The following table gives calculated values for the density, bulk modulus and mean nearest-neighbour distance of 6 crystals of space group Fm-3m. All values come from HSE06 calculations performed in the unnamed plane-wave code.

| crystal | density (g/cm³) | bulk modulus (GPa) | mean nearest-neighbour distance (Å) |
|---|---|---|---|
| CaSiF6 | 2.5 | 65.87 | 1.7597 |
| CaMnF6 | 2.6 | 61.35 | 1.8551 |
| SrMnF6 | 2.8 | 52.02 | 1.8760 |
| MgMnF6 | 3.0 | 84.08 | 1.8185 |
| BaMnF6 | 3.0 | 43.72 | 1.8992 |
| InAg7 | 9.9 | 87.41 | 2.9502 |

At the upper end of the range of mean nearest-neighbour distances stands InAg7 with 2.9502 Å, and at the lower end CaSiF6 with 1.7597 Å. A larger mean nearest-neighbour distance is usually accompanied by a higher density in this table. Not every pair follows the trend. SrMnF6, whose mean nearest-neighbour distance is larger than that of MgMnF6 (1.8760 Å versus 1.8185 Å), has a density of 2.8 g/cm³, which is lower than the 3.0 g/cm³ found for MgMnF6. The sequence MgMnF6 1.8185 Å, CaMnF6 1.8551 Å, SrMnF6 1.8760 Å, BaMnF6 1.8992 Å shows the mean nearest-neighbour distance growing with each step down the group.